### Crystals of three elements: calculated formation energy and elastic constant C11

The formation energy and elastic constant C11 given below for 13 crystals of three elements were obtained from PBEsol calculations performed with GPAW. The mean atomic mass listed in the table is not a calculated quantity but follows directly from the chemical formula.

```json
[
  {"crystal": "LiFePt2 (P4/mmm)", "formation energy (eV/atom)": -0.2833, "C11 (GPa)": 255.05, "mean atomic mass (u)": 113},
  {"crystal": "Sn4Te3Se (P4/mmm)", "formation energy (eV/atom)": -0.3053, "C11 (GPa)": 85.97, "mean atomic mass (u)": 117},
  {"crystal": "Ni3Pb2O2 (R-3m)", "formation energy (eV/atom)": -0.4160, "C11 (GPa)": 119.79, "mean atomic mass (u)": 89},
  {"crystal": "GaCuSe2 (I-42d)", "formation energy (eV/atom)": -0.4621, "C11 (GPa)": 96.75, "mean atomic mass (u)": 73},
  {"crystal": "LaTlHg2 (Heusler)", "formation energy (eV/atom)": -0.4795, "C11 (GPa)": 69.26, "mean atomic mass (u)": 186},
  {"crystal": "Al2AsP (P3m1)", "formation energy (eV/atom)": -0.4933, "C11 (GPa)": 139.39, "mean atomic mass (u)": 40},
  {"crystal": "Cd2SeS (P-4m2)", "formation energy (eV/atom)": -0.5973, "C11 (GPa)": 85.46, "mean atomic mass (u)": 84},
  {"crystal": "MgZn3Se4 (Pm-3m)", "formation energy (eV/atom)": -0.6110, "C11 (GPa)": 133.95, "mean atomic mass (u)": 67},
  {"crystal": "Al2HgS4 (I-4)", "formation energy (eV/atom)": -0.8573, "C11 (GPa)": 58.35, "mean atomic mass (u)": 55},
  {"crystal": "Mg4TeSe3 (P3m1)", "formation energy (eV/atom)": -1.1041, "C11 (GPa)": 64.11, "mean atomic mass (u)": 58},
  {"crystal": "Na2TeO3 (P-3)", "formation energy (eV/atom)": -1.5048, "C11 (GPa)": 85.97, "mean atomic mass (u)": 37},
  {"crystal": "Ca2PCl (R-3m)", "formation energy (eV/atom)": -1.7102, "C11 (GPa)": 81.46, "mean atomic mass (u)": 37},
  {"crystal": "Al2Si2O7 (Fd-3m)", "formation energy (eV/atom)": -2.6650, "C11 (GPa)": 590.61, "mean atomic mass (u)": 20}
]
```

Across the table, the elastic constant C11 is highest for Al2Si2O7 (590.61 GPa) and lowest for Al2HgS4 (58.35 GPa). The elastic constant C11 and the formation energy do not appear to be correlated in any obvious way for these crystals. The mean elastic constant C11 is 265.46 GPa for the 3 crystals that contain oxygen and 106.97 GPa for those that do not.